### Formation energy and band gap computed for crystals of space group I-4m2

The table lists the formation energy and band gap of 13 crystals of space group I-4m2, calculated with LDA in Quantum ESPRESSO 7.5. Expect band gaps from LDA to be smaller than measured band gaps in most cases.

| crystal | formation energy (eV/atom) | band gap (eV) |
|---|---|---|
| VO | −1.9162 | 0.00 |
| MnO | −1.4042 | 0.00 |
| TiNbCN | −1.3370 | 0.00 |
| CaMoS2Cl | −1.2303 | 0.00 |
| TiTaPN | −1.0072 | 0.00 |
| CaMoSe2Cl | −0.9407 | 0.00 |
| CaMoTe2Cl | −0.6327 | 0.00 |
| Al3As2P | −0.5064 | 1.30 |
| In5SbAs2P2 | −0.1573 | 0.00 |
| In2BAs2P | 0.1033 | 0.00 |
| Si3Ge2C | 0.2712 | 0.00 |
| In2BSb3 | 0.2873 | 0.00 |
| InB2Sb2As | 0.3105 | 0.00 |

The formation energy ranges from −1.9162 eV/atom for VO to 0.3105 eV/atom for InB2Sb2As. In this table the band gap and the formation energy show no clear relation. The formation energy increases at every step of the series CaMoS2Cl −1.2303 eV/atom, CaMoSe2Cl −0.9407 eV/atom, CaMoTe2Cl −0.6327 eV/atom, where only one element changes down a group.